## Volume per atom, density of states near the Fermi level, maximum atomic spin moment and density of crystals with the Heusler structure

For 7 crystals with the Heusler structure, the volume per atom, density of states near the Fermi level, maximum atomic spin moment and density were calculated at the WC level in GPAW 26.7.0. The results are tabulated below.

```
crystal  volume per atom (Å³)  DOS within 0.2 eV of the Fermi level (states/eV per atom)  max. spin moment of an atom (μB)  density (g/cm³)
AlFe2Mo                  12.2                                                        0.9                             0.427              8.0
VFe2Si                   10.9                                                        0.9                             0.454              7.3
TiAlFe2                  12.1                                                        0.9                             0.569              6.4
MnGaNi2                  11.8                                                        0.7                             3.190              8.5
MnNi2Sn                  13.3                                                        0.7                             3.357              9.1
MnInNi2                  13.3                                                        0.7                             3.368              9.0
MnGaPt2                  14.6                                                        0.5                             3.584             14.7
```

The largest maximum atomic spin moment in the table belonged to MnGaPt2, at 3.584 μB, and the smallest to AlFe2Mo, at 0.427 μB. A higher density of states near the Fermi level mostly went together with a smaller maximum atomic spin moment. Of the entries, 4 contain manganese. Their mean maximum atomic spin moment was 3.375 μB, against 0.483 μB for the others.